Results for crystals that contain platinum: Debye temperature, elastic constant C44, elastic constant C11 and formation energy

You'll find 7 crystals that contain platinum listed below together with their Debye temperature, elastic constant C44, elastic constant C11 and formation energy, each calculated with PBEsol using the unnamed code.

```
crystal                elastic Debye temperature (K)  C44 (GPa)  C11 (GPa)  formation energy (eV/atom)
Mg2Pt3O8 (P6_3mc)                             379.56      42.00      297.6                       −1.25
PtRhSi (half-Heusler)                         358.44      56.54      436.2                       −0.83
Ti2Pt2SiGe (P-4m2)                            348.25      90.66      279.3                       −0.94
NiCu2Pt (I4/mmm)                              317.38      93.80      257.4                       −0.06
CoPt7 (Fm-3m)                                 288.07     107.37      367.8                       −0.02
LiPt5 (P6/mmm)                                286.58      71.40      260.1                       −0.06
Pd5Pt3 (R-3m)                                 282.92      55.73      347.8                       −0.03
```

Broadly, the higher the formation energy, the lower the Debye temperature, though the rule is not strict. Take PtRhSi and Ti2Pt2SiGe, which do not fit: the formation energy of PtRhSi is higher (−0.83 eV/atom, against −0.94 eV/atom for Ti2Pt2SiGe), whilst its Debye temperature is higher (358.44 K, against 348.25 K). Of all the crystals here, CoPt7 has the highest formation energy (−0.02 eV/atom) and Mg2Pt3O8 the lowest (−1.25 eV/atom).